# Calculated band gap and electron affinity for films that contain arsenic

The table lists 9 films that contain arsenic with their band gap and electron affinity. I calculated all values with HSE06 in VASP. Structures had been relaxed with PBEsol prior to these runs.

```
crystal           crystal structure                     film  band gap (eV)  electron affinity (eV)
Al3SbAs2(100)                  Imm2                    6.2 Å          0.706                    4.94
In3As2P(11-20)                 P3m1                    6.4 Å          1.013                    4.37
Al2SbAs(11-20)                  R3m                   10.5 Å          1.051                    4.34
In3Sb2As(100)                 I-4m2                    4.5 Å          1.530                    3.64
Ga3In3SbAs5(100)                  –  12 Å, Sb at the surface          1.659                    3.60
AlGaSbAs(11-20)                P3m1                    4.2 Å          2.280                    3.57
Cd2AsBr(11-20)                 P3m1                    4.4 Å          2.681                    3.28
SrZnAsF(100)                      –   8 Å, As at the surface          1.755                    2.27
Sr2Zn2AsPF2(100)                  –    8 Å, P at the surface          1.831                    2.16
```

The electron affinity and the band gap tend to move in opposite directions in this table. AlGaSbAs(11-20) and SrZnAsF(100) do not fit the tendency. With 3.57 eV against 2.27 eV, AlGaSbAs(11-20) has the larger electron affinity, while its band gap of 2.280 eV is larger than the 1.755 eV of SrZnAsF(100). I find another exception in Cd2AsBr(11-20) and Sr2Zn2AsPF2(100): Cd2AsBr(11-20) has the larger electron affinity of the two (3.28 eV versus 2.16 eV) and still shows a larger band gap (2.681 eV versus 1.831 eV). For band gap, the range runs from 0.706 eV for Al3SbAs2(100) up to 2.681 eV for Cd2AsBr(11-20).